Results for crystals of space group P-31m: volume per atom and lattice parameter c

Listed are 14 crystals of space group P-31m with their volume per atom and lattice parameter c, as calculated by PBE+U in VASP. Unlike the other values, the mean atomic mass was not calculated but taken from the formula.

```
crystal      mean atomic mass (u)  volume per atom (Å³)  c (Å)
Mn2Au5O6                    91.59                 13.54   6.19
Mn2Ag5O6                    57.32                 13.15   6.24
Cs2Ni2Si2O7                 42.41                 13.02   6.79
Rb2Mn2Ge2O7                 41.39                 14.07   7.06
K2Mn2Sn2O7                  41.34                 15.26   7.25
K2In2Fe2O7                  40.89                 14.42   7.06
Rb2Cr2Ni2O7                 38.79                 13.09   6.97
Rb2Ni2Si2O7                 35.11                 12.08   6.69
K2Mn2Ge2O7                  34.26                 13.59   6.98
K2Fe4O7                     31.81                 12.85   6.94
Na2Mn2Ge2O7                 31.78                 12.91   6.84
K2Co2Si2O7                  28.02                 11.74   6.66
K2Mn2Si2O7                  27.40                 12.58   6.78
Na3LiMn2O6                  23.48                 10.37   5.52
```

At the ends of the range of the volume per atom stand K2Mn2Sn2O7 (15.26 Å³) and Na3LiMn2O6 (10.37 Å³). A general tendency is seen: as the volume per atom becomes larger, the lattice parameter c mostly becomes larger too. One departure from this is found for Mn2Au5O6 compared with K2Fe4O7. The volume per atom is larger for Mn2Au5O6 (13.54 Å³ against 12.85 Å³), but the lattice parameter c is smaller (6.19 Å against 6.94 Å). The series K2Mn2Si2O7 12.58 Å³, K2Mn2Ge2O7 13.59 Å³, K2Mn2Sn2O7 15.26 Å³, in which one element is exchanged down its group, shows the volume per atom rising at each step.